Table of minimum direct gap and effective electron mass for crystals of space group P4/mmm

This table contains calculated minimum direct gap and effective electron mass for 16 crystals of space group P4/mmm. Method: PBE. Program: CP2K. The calculations used structures previously relaxed with PBEsol. The mean atomic mass follows directly from the formula of each crystal and is not a result of the calculations.

| crystal | minimum direct gap (eV) | electron mass (mₑ) | mean atomic mass (u) |
|---|---|---|---|
| NaTlPb2I6 | 1.2 | 0.1 | 140.32 |
| CsRbPb2I6 | 1.2 | 0.1 | 139.42 |
| CsRbSn2Cl6 | 0.7 | 0.1 | 66.85 |
| Sr2CaSn3O9 | 2.1 | 0.2 | 47.70 |
| CsRbPb2Br6 | 1.7 | 0.2 | 111.22 |
| TiGe2SnO6 | 2.0 | 0.3 | 40.78 |
| HfGe2SnO6 | 1.7 | 0.3 | 53.85 |
| Ca2ZrSnO6 | 3.1 | 0.3 | 38.61 |
| Cs2TaNbO6 | 1.4 | 0.4 | 63.57 |
| Na2TaNbO6 | 2.0 | 0.4 | 41.58 |
| Ca2TaAlO6 | 2.4 | 0.4 | 38.41 |
| Ba2TaAlO6 | 1.4 | 0.4 | 57.86 |
| ScNbSn2O6 | 1.1 | 0.4 | 47.13 |
| BaHfIn2O6 | 1.8 | 0.5 | 64.15 |
| BaHfAl2O6 | 2.6 | 0.5 | 46.58 |
| Ca2TiSiO6 | 2.5 | 0.5 | 25.21 |

A larger minimum direct gap mostly goes with a lower mean atomic mass in this set. An exception is CsRbPb2Br6: its minimum direct gap is larger than that of ScNbSn2O6 (1.7 eV against 1.1 eV), but its mean atomic mass is higher (111.22 u against 47.13 u). The minimum direct gap is largest for Ca2ZrSnO6 (3.1 eV) and smallest for CsRbSn2Cl6 (0.7 eV).